Point defects in crystals that contain sulfur: calculated distance to the site's neighbours, change in volume per atom and maximum gap near the Fermi level

Using VASP 6.6.1, we computed the distance to the site's neighbours, change in volume per atom and maximum gap near the Fermi level of 8 point defects in crystals that contain sulfur at the PBE level. The results are listed in the table.

| crystal | crystal structure | defect | mean distance to neighbours (Å) | change in volume (%) | max. gap near the Fermi level (eV) |
|---|---|---|---|---|---|
| AlCuS2 | I-42d | Br-doped, cell of 32 atoms | 2.9770 | 2.6 | 1.094 |
| Mg3Se2S | I-4m2 | 25% Sb | 2.7780 | 4.6 | 1.268 |
| Zn3Se2S | P3m1 | Br-doped, cell of 24 atoms | 2.7059 | 3.3 | 1.179 |
| Be2Cd3S5 | R3m | Se-doped, cell of 30 atoms | 2.6080 | 1.0 | 1.418 |
| ZnS | R3m | 16.7% Ga | 2.4977 | 3.8 | 0.998 |
| MgHgS2 | R3m | P-doped, cell of 28 atoms | 2.4969 | 0.3 | 0.731 |
| FeS2 | Pnnm | Cl-doped, cell of 24 atoms | 2.3751 | 1.8 | 0.341 |
| ScCuSO | Pmm2 | 25% Zn | 2.1735 | 0.9 | 0.343 |

Of all entries, the maximum gap near the Fermi level is largest for Se-doped Be2Cd3S5, at 1.418 eV, and smallest for Cl-doped FeS2, at 0.341 eV. A larger maximum gap near the Fermi level is, for most of the crystals, accompanied by a larger distance to the site's neighbours. For Se-doped Be2Cd3S5 and Br-doped AlCuS2 the trend is reversed: Se-doped Be2Cd3S5 has the larger maximum gap near the Fermi level of the two (1.418 eV against 1.094 eV), while its distance to the site's neighbours is smaller (2.6080 Å against 2.9770 Å).